Listed below are 9 crystals of space group P4/mmm together with their density and volume per atom, as calculated with LDA in GPAW 26.7.0. Unlike the other columns, the mean atomic mass is not calculated but read off from the formula.

```
crystal    density (g/cm³)  volume per atom (Å³)  mean atomic mass (u)
LuBi2ClO4              9.3                  15.4                    87
CsLiBr2                3.5                  35.8                    75
Ga2Cu                  7.7                  14.7                    68
Mn6NiPtN2             10.3                   9.8                    61
LuBi2IO4               9.5                  17.1                    98
MgPbSe2                6.7                  24.2                    97
VIr                   15.3                  13.2                   122
LuBi2BrO4              9.5                  16.1                    92
Mg4GeSn                3.5                  22.6                    48
```

Of the crystals in the table, CsLiBr2 has the largest volume per atom, at 35.8 Å³, and Mn6NiPtN2 the smallest, at 9.8 Å³. On the whole, the volume per atom is smaller in crystals whose density is higher, although not in every case.

One exception is LuBi2IO4: its density of 9.5 g/cm³ is higher than that of Ga2Cu (7.7 g/cm³), but its volume per atom, 17.1 Å³, is larger than the 14.7 Å³ of Ga2Cu. Why is LuBi2IO4 denser than Ga2Cu when its volume per atom is larger? Its atoms are heavier on average, 98 u against 68 u, and since density is mass over volume, that settles it. In the series LuBi2ClO4 15.4 Å³, LuBi2BrO4 16.1 Å³, LuBi2IO4 17.1 Å³, only one element changes, moving down a group of the periodic table, and the volume per atom rises at every step.